Listed here are 9 films that contain vanadium with their surface energy and maximum atomic spin moment. These are calculated values, obtained with PBE in GPAW, not measurements.

```
crystal       crystal structure    film  surface energy (J/m²)  max. spin moment of an atom (μB)
HfVO4(010)                   Pc   4.9 Å                   0.65                               0.9
VF2(001)                 rutile   6.6 Å                   0.92                               2.6
VCr2Te4(001)               C2/m  18.4 Å                   0.78                               3.3
VAu4(110)                  I4/m   4.6 Å                   0.93                               2.0
VAg3(111)            Cu3Au type   4.8 Å                   0.92                               2.6
VPO4(100)                   I-4  10.5 Å                   0.63                               1.8
VCoCu(100)                 I4mm   4.5 Å                   2.48                               1.2
V4GaS8(001)               F-43m   9.7 Å                   0.27                               1.3
VFeB2(010)                 Amm2   4.5 Å                   3.66                               2.0
```

The largest maximum atomic spin moment in the table belongs to VCr2Te4(001) (3.3 μB). The smallest maximum atomic spin moment belongs to HfVO4(010) (0.9 μB). No clear connection between the surface energy and the maximum atomic spin moment can be seen in these data.